Here we list 12 single layers together with their work function and mean nearest-neighbour distance. The values are results of PBEsol calculations that we run in VASP.

| crystal | work function (eV) | mean nearest-neighbour distance (Å) |
|---|---|---|
| Ta2WMoS8 | 5.905 | 2.4129 |
| Nb3Se2S4 | 5.871 | 2.4792 |
| LiTa2S4 | 5.747 | 2.4686 |
| CoClO | 5.680 | 1.9866 |
| WMoS4 | 5.667 | 2.3938 |
| NbSnSe4 | 5.380 | 2.6110 |
| TiSiTe | 4.787 | 2.6450 |
| Ta3Te2S4 | 4.712 | 2.5200 |
| Ta3Cl8 | 4.149 | 2.4562 |
| TiPbPBr | 4.011 | 2.5347 |
| LaI2 | 3.879 | 3.3170 |
| LaNdI4 | 3.842 | 3.3154 |

As a rule, where the work function is larger, the mean nearest-neighbour distance is smaller. Compare Nb3Se2S4 with WMoS4: Nb3Se2S4 has the larger work function, 5.871 eV against 5.667 eV, while its mean nearest-neighbour distance of 2.4792 Å is larger than the 2.3938 Å of WMoS4. Averaging the work function gives 5.580 eV over the 5 crystals that contain sulfur and 4.533 eV over the others. For work function, the values run between 3.842 eV for LaNdI4 and 5.905 eV for Ta2WMoS8.